Formation energy and minimum optical phonon frequency for a set of crystals that contain selenium

Calculations with SevenNet-0 in SevenNet 0.13.0 gave the formation energy and minimum optical phonon frequency of 11 crystals that contain selenium, which are listed here.

\begin{tabular}{lrrr}
\hline
crystal & structure & formation energy (eV/atom) & min. optical phonon at Γ (cm⁻¹) \\
\hline
NaPb2Se6I & Fm-3m & 0.20 & -95.4 \\
Sn2Te2SeS & C2/m & -0.25 & 18.6 \\
Sn3TeSe2 & P-3m1 & -0.40 & -43.8 \\
Cd5Te4Se & R3m & -0.51 & 19.4 \\
Tl2SeBr6 & Fm-3m & -0.62 & -27.6 \\
ZrAl2PbSe6 & I-42m & -0.66 & -124.2 \\
MgNb2Se6 & P4\_2/mnm & -0.67 & -52.8 \\
MgPbSeS & P-6m2 & -0.84 & 26.4 \\
MgPbSeS & R3m & -0.90 & 64.7 \\
Mg4TeSe3 & Cm & -1.15 & 49.7 \\
Mg2SeSO8 & Amm2 & -1.71 & 119.8 \\
\hline
\end{tabular}

As a rule, though with exceptions, the crystals with a higher minimum optical phonon frequency have a lower formation energy. Sn2Te2SeS and ZrAl2PbSe6 run against this tendency: Sn2Te2SeS has the higher minimum optical phonon frequency (18.6 cm⁻¹ against −124.2 cm⁻¹), yet its formation energy is higher (−0.25 eV/atom against −0.66 eV/atom). One more deviation occurs between Cd5Te4Se and MgNb2Se6. Despite the higher minimum optical phonon frequency of Cd5Te4Se (19.4 cm⁻¹, compared with −52.8 cm⁻¹ for MgNb2Se6), its formation energy is higher: −0.51 eV/atom against −0.67 eV/atom. Of the crystals listed, Mg2SeSO8 has the highest minimum optical phonon frequency (119.8 cm⁻¹) and ZrAl2PbSe6 the lowest minimum optical phonon frequency (−124.2 cm⁻¹). A negative frequency in the phonon table stands for an imaginary mode and shows that the structure cannot be regarded as stable in this form.